Calculated minimum direct gaps are given for 7 crystals with the half-Heusler structure. The calculations were done with MVS in VASP 6.6.1. Relaxation of the structures was done beforehand, with r2SCAN. The mean atomic mass is fixed by the formula. It is not obtained from the calculations.

```
crystal  mean atomic mass (u)  minimum direct gap (eV)
NbRhPb                  134.3                     1.03
NbRhSi                   74.6                     1.13
NbRhGe                   89.5                     1.25
LiZnN                    28.8                     1.44
LiZnAs                   49.1                     2.39
LiZnSb                   64.7                     2.62
LiZnP                    34.4                     2.95
```

Of all entries, the minimum direct gap of LiZnP is largest (2.95 eV). That of NbRhPb is smallest (1.03 eV). The minimum direct gap and the mean atomic mass tend to move in opposite directions. A larger minimum direct gap is mostly found with a lower mean atomic mass. One exception is LiZnSb compared with LiZnN: LiZnSb has the larger minimum direct gap of the two (2.62 eV against 1.44 eV), yet its mean atomic mass is higher (64.7 u against 28.8 u). If only the 3 crystals that contain niobium are taken, the mean minimum direct gap is 1.14 eV. For the others, the mean is 2.35 eV.